### Films that contain carbon: density of states near the Fermi level and work function

All values in this table were calculated with RPBE, using VASP 6.6.1. It covers the density of states near the Fermi level and work function of 18 films that contain carbon. Structural relaxation had been done separately, with PBEsol.

```
crystal          crystal structure                    film  DOS within 0.2 eV of the Fermi level (states/eV per atom)  work function (eV)
TaSiC2(11-20)                  R3m                   9.6 Å                                                      0.239                3.83
Zr3CN2(10-10)                P-3m1                   8.5 Å                                                      0.319                3.46
TiWC2(11-20)                  R-3m                   9.1 Å                                                      0.367                4.05
TaC(110)                 rock salt                   9.4 Å                                                      0.371                3.79
TiTaC2(11-20)                 R-3m                   9.3 Å                                                      0.376                3.82
Hf2SiC(100)                 Pmn2_1                   9.6 Å                                                      0.381                3.92
MoC(10-10)                       –   8 Å, C at the surface                                                      0.398                4.36
TaNbCN(11-20)                  R3m                   9.4 Å                                                      0.450                3.69
YNi2B2C(100)                I4/mmm                   3.5 Å                                                      0.516                4.15
TaNbC2(11-20)                P-6m2                   9.1 Å                                                      0.557                3.75
Ti2SiC(010)                 Pmc2_1                   9.4 Å                                                      0.623                4.13
Ta2C(10-10)              CdI2 type                  13.4 Å                                                      0.631                3.52
Mo3PC2(10-10)                    –   8 Å, P at the surface                                                      0.652                4.83
Mo3AsC2(10-10)                   –  8 Å, As at the surface                                                      0.721                4.78
Nb4V2C3(10-10)                   –   8 Å, V at the surface                                                      0.742                3.27
Nb4Mo2C3(10-10)                  –  8 Å, Mo at the surface                                                      0.776                3.55
Nb2C(10-10)                      –  8 Å, Nb at the surface                                                      0.858                3.12
Ta2Nb4C3(10-10)                  –  8 Å, Ta at the surface                                                      0.928                3.54
```

The upper end of the work function range was 4.83 eV, for Mo3PC2(10-10). The lower end was 3.12 eV, for Nb2C(10-10). Across these crystals, the density of states near the Fermi level gave no useful indication of the work function. The mean work function was 4.38 eV among the 4 crystals that contain molybdenum and 3.72 eV among the rest.